In the table that follows, 15 films that contain rhodium are listed together with their density of states near the Fermi level and mean nearest-neighbour distance. These values were not measured but calculated, with r2SCAN in VASP.

| crystal | crystal structure | film | DOS within 0.2 eV of the Fermi level (states/eV per atom) | mean nearest-neighbour distance (Å) |
|---|---|---|---|---|
| RhRu(001) | C2/m | 8.2 Å | 1.339 | 2.5875 |
| Zr2Rh(101) | I4/mcm | 6.3 Å | 1.212 | 2.6551 |
| AlRh3(0001) | P6_3/mmc | 8.6 Å | 1.096 | 2.6056 |
| BaRh2As2(101) | I4/mmm | 3.8 Å | 1.080 | 2.5566 |
| RhRu2(001) | C2/m | 18.4 Å | 1.050 | 2.6191 |
| NbRh(110) | P4/mmm | 6.0 Å | 1.004 | 2.7292 |
| RhPb2(101) | I4/mcm | 4.4 Å | 0.745 | 2.7460 |
| RhW(100) | Pmma | 13.2 Å | 0.708 | 2.6388 |
| LaRhGe3(100) | I4mm | 4.4 Å | 0.639 | 2.6106 |
| Al3NiPtRh(110) | P4mm | 4.1 Å | 0.612 | 2.5082 |
| RhPb(10-10) | P6/mmm | 18.0 Å | 0.532 | 2.7496 |
| RhSn(001) | P2_13 | 10.3 Å | 0.495 | 2.6547 |
| RhTe2(001) | Pa-3 | 12.9 Å | 0.465 | 2.6353 |
| RhGe(001) | Pnma | 6.5 Å | 0.297 | 2.4362 |
| RhB(10-10) | NiAs type | 8.7 Å | 0.215 | 2.0860 |

The highest density of states near the Fermi level in the table was that of RhRu(001), 1.339 states/eV per atom, and the lowest was that of RhB(10-10), 0.215 states/eV per atom. No clear relation between the density of states near the Fermi level and the mean nearest-neighbour distance appeared in this table.